# Energy above the bulk and density of states near the Fermi level of sheets that contain arsenic

The table lists energy above the bulk and density of states near the Fermi level for 14 sheets that contain arsenic. All values were calculated with PBE+D3(BJ) in VASP.

```
crystal	form	energy above the bulk (J/m²)	DOS within 0.2 eV of the Fermi level (states/eV per atom)
AlCuAsI	4 layers	0.558	0.371
WAsBr	2 layers	0.688	0.441
VAsBr	3 layers	0.698	0.793
RhAsI	2 layers	0.849	0.585
Hg2AsI	2 layers	0.315	0.093
W4As3Te2I3	2 layers	0.609	0.459
AuBiAsBr	single layer	0.420	0.140
Sb4As3Br3	single layer	0.378	0.124
TaAsBr	2 layers	0.649	0.999
IrAsI	4 layers	0.832	0.531
MoAsI	2 layers	1.173	0.585
Fe2AsI	2 layers	0.725	0.635
AuBiAsCl	4 layers	0.598	0.632
ZnCuAsBr	single layer	0.311	0.248
```

For TaAsBr, the density of states near the Fermi level is 0.999 states/eV per atom. No other crystal in the table reaches this value. At the other end, Hg2AsI has the lowest density of states near the Fermi level, 0.093 states/eV per atom. As a rule, the energy above the bulk is higher in crystals whose density of states near the Fermi level is higher. Compare TaAsBr with RhAsI. The density of states near the Fermi level is 0.999 states/eV per atom for TaAsBr and 0.585 states/eV per atom for RhAsI, so it is higher for TaAsBr. The energy above the bulk is 0.649 J/m² for TaAsBr and 0.849 J/m² for RhAsI, which is lower for TaAsBr.